Values of band gap on the k-point mesh, volume per atom and net spin moment per atom calculated for crystals of space group C2/m

The table lists the band gap on the k-point mesh, volume per atom and net spin moment per atom of 14 crystals of space group C2/m, calculated with PBE+U in VASP. A gap below 0.1 eV counts as zero. Unlike the other columns, the mean atomic mass comes from the formula, not from the calculations.

| crystal | gap on the k-point mesh (eV) | volume per atom (Å³) | net moment per atom (μB) | mean atomic mass (u) |
|---|---|---|---|---|
| CsVW2O8 | 2.08 | 20.71 | 0.000 | 56.6 |
| Ba2FeAs2O8 | 3.10 | 18.19 | 0.000 | 46.8 |
| Rb2K2Co3O6 | 0.70 | 18.17 | 0.385 | 40.1 |
| Ba2Mn3O5 | 0.88 | 15.51 | 0.000 | 51.9 |
| Cr2SeO5 | 0.62 | 14.72 | 0.000 | 32.9 |
| NaV4O8 | 1.05 | 13.74 | 0.077 | 27.3 |
| Mn2Cu3SbO6 | 0.63 | 13.37 | 0.000 | 43.2 |
| Ti2Mn4O9F2 | 0.00 | 12.90 | 0.941 | 29.3 |
| BaCr2O5 | 0.00 | 12.78 | 0.500 | 40.2 |
| BaY2Cr2O7 | 2.98 | 12.77 | 0.000 | 44.3 |
| MnCo2MoO8 | 0.15 | 12.32 | 0.417 | 33.1 |
| SrMn2NiO6 | 0.00 | 11.22 | 0.802 | 35.2 |
| Li6Mn5SbO12 | 0.17 | 10.87 | 0.917 | 26.3 |
| Li4TiNi3O8 | 0.00 | 8.95 | 0.250 | 23.7 |

- The net spin moment per atom broadly decreases as the band gap on the k-point mesh increases across the table.
- Compared with Cr2SeO5, NaV4O8 has a larger band gap on the k-point mesh (1.05 eV against 0.62 eV) but a larger net spin moment per atom (0.077 μB against 0.000 μB), contrary to the trend.
- Crystals that contain manganese, 6 in number, average 0.513 μB in net spin moment per atom, while the remainder average 0.151 μB.